Calculated band gaps for crystals of space group R3m

This table collects calculated band gaps for 16 crystals of space group R3m. The method throughout is B3LYP, and the program is VASP. Before these calculations, the structures had been relaxed with another method, PBEsol. The mean atomic mass is not a result of the calculations. It follows directly from the chemical formula.

```
crystal      mean atomic mass (u)  band gap (eV)
CsMnCl3                      58.8          4.666
SrTiO3                       36.7          3.722
CuSeCN                       42.1          3.423
Mg2Zn3Se2S3                  49.9          3.385
InGaZnO4                     44.8          3.277
Al3InP4                      40.0          2.476
Al3In2P5                     46.5          2.409
Zn4CdSe5                     76.9          2.214
Zn3Cd2Se2S3                  67.5          2.159
Al3InAs4                     61.9          2.111
Cd5Se2S3                     81.6          1.994
Al3InSb4                     85.4          1.819
AlBAs2                       46.9          1.682
In2AsP                       83.9          1.046
GePbSeS                      97.7          0.996
ZnHgTeSe                    118.1          0.373
```

The largest band gap in the table belongs to CsMnCl3 (4.666 eV). The smallest band gap belongs to ZnHgTeSe (0.373 eV). Broadly, the band gap moves against the mean atomic mass: a higher mean atomic mass mostly goes with a smaller band gap. CsMnCl3 and Al3InP4 show an exception. The mean atomic mass is higher for CsMnCl3 (58.8 u, against 40.0 u for Al3InP4), yet the band gap of CsMnCl3 is larger: 4.666 eV against 2.476 eV.